The table covers 13 crystals of the CsCl type. Their Fermi velocity and density of states near the Fermi level were not measured but calculated, using AM05 as implemented in Elk. The structures used here had first been relaxed with PBE. The column of mean atomic mass was derived from the chemical formula alone and was not calculated.

```
crystal  mean Fermi velocity (×10⁵ m/s)  mean atomic mass (u)  DOS within 0.2 eV of the Fermi level (states/eV per atom)
ZnAu                             15.117                 131.2                                                       0.24
InAg                             12.077                 111.3                                                       0.40
AlCu                              8.397                  45.3                                                       0.34
AlNi                              6.882                  42.8                                                       0.43
TiRu                              6.332                  74.5                                                       0.27
WMo                               6.243                 139.9                                                       0.53
HfRu                              6.168                 139.8                                                       0.21
LaAg                              4.506                 123.4                                                       1.07
LaZn                              3.896                 102.1                                                       1.05
LaMg                              3.423                  81.6                                                       1.05
AlCo                              3.107                  43.0                                                       0.45
LaHg                              3.076                 169.8                                                       1.46
IrRu                              2.702                 146.6                                                       2.34
```

The density of states near the Fermi level ranged from 0.21 states/eV per atom for HfRu to 2.34 states/eV per atom for IrRu. Where the density of states near the Fermi level was higher, the Fermi velocity was mostly lower. Not every pair followed it. InAg had a higher density of states near the Fermi level than HfRu (0.40 states/eV per atom against 0.21 states/eV per atom), but a Fermi velocity of 12.077 ×10⁵ m/s, which was higher than the 6.168 ×10⁵ m/s of HfRu.